This table covers 8 films that contain oxygen. The maximum atomic spin moment and density of states near the Fermi level shown for each were computed with r2SCAN, and the runs were done in VASP 6.6.1.

\begin{tabular}{lrrrr}
\hline
crystal & crystal structure & film & max. spin moment of an atom (μB) & DOS within 0.2 eV of the Fermi level (states/eV per atom) \\
\hline
Ba2FeBiO6(110) & Fm-3m & 11.7 Å & 2.980 & 0.0 \\
TiRuO4(010) & Cmmm & 6.6 Å & 1.376 & 0.1 \\
HfVO4(010) & Cmmm & 13.2 Å & 1.101 & 0.2 \\
TiNbO4(100) & I-4m2 & 5.9 Å & 0.454 & 0.2 \\
VO2(101) & rutile & 4.8 Å & 1.114 & 0.2 \\
CrAg2O2(10-10) & P-3m1 & 5.0 Å & 2.698 & 0.3 \\
Sr2CrO4(001) & I4/mmm & 6.3 Å & 1.965 & 0.5 \\
CoPtO2(11-20) & R-3m & 4.2 Å & 2.179 & 0.5 \\
\hline
\end{tabular}

Knowing the maximum atomic spin moment of a crystal here tells you little about its density of states near the Fermi level.